## Calculated surface energy, band gap, electron affinity and ionisation energy for films with (100) faces

I ran PBEsol calculations in CP2K on 15 films with (100) faces, and the table below collects their surface energy, band gap, electron affinity and ionisation energy.

| crystal | crystal structure | film | surface energy (J/m²) | band gap (eV) | electron affinity (eV) | ionisation energy (eV) |
|---|---|---|---|---|---|---|
| Al2GaInN4(100) | I-4 | 6.8 Å | 2.61 | 0.169 | 4.606 | 4.78 |
| Si2GeC(100) | Pmn2_1 | 8.5 Å | 1.18 | 0.308 | 4.600 | 4.91 |
| Sc2GeTe4(100) | I-4m2 | 8.7 Å | 0.36 | 0.485 | 4.335 | 4.82 |
| Al5AsP4(100) | I-4 | 8.7 Å | 1.52 | 0.526 | 4.898 | 5.42 |
| LiAlBr4(100) | Cmmm | 12.6 Å | 0.48 | 0.541 | 5.973 | 6.51 |
| Ga5Sb4As(100) | I-4 | 19.0 Å | 0.70 | 0.606 | 4.070 | 4.68 |
| InTlTe2(100) | I4/mcm | 12.6 Å | 0.20 | 0.659 | 4.467 | 5.13 |
| NaLiGa2Te4(100) | I-4 | 6.8 Å | 0.31 | 1.303 | 3.757 | 5.06 |
| Al4N3F3(100) | C2 | 16.2 Å | 1.88 | 1.652 | 3.121 | 4.77 |
| Sr2TiO4(100) | I4/mmm | 9.7 Å | 1.09 | 1.813 | 2.189 | 4.00 |
| HfTiO4(100) | C2/m | 10.1 Å | 1.17 | 2.203 | 3.744 | 5.95 |
| NbPO5(100) | P4/nmm | 12.9 Å | 1.20 | 2.334 | 5.487 | 7.82 |
| KLaTi2O6(100) | I-42m | 10.9 Å | 0.99 | 2.390 | 3.806 | 6.20 |
| Li3ICl2(100) | I4/mmm | 7.8 Å | 0.21 | 3.203 | 2.104 | 5.31 |
| HfO2(100) | P4_2/nmc | 10.7 Å | 1.24 | 3.935 | 1.846 | 5.78 |

I find the largest band gap for HfO2(100) (3.935 eV) and the smallest for Al2GaInN4(100) (0.169 eV). Where the band gap is larger, the electron affinity is usually smaller.

NbPO5(100) and Ga5Sb4As(100) do not fit the tendency. With 2.334 eV against 0.606 eV, NbPO5(100) has the larger band gap, while its electron affinity of 5.487 eV is larger than the 4.070 eV of Ga5Sb4As(100). The crystals that contain oxygen, 5 in number, average 2.535 eV in band gap, while the rest average 0.945 eV.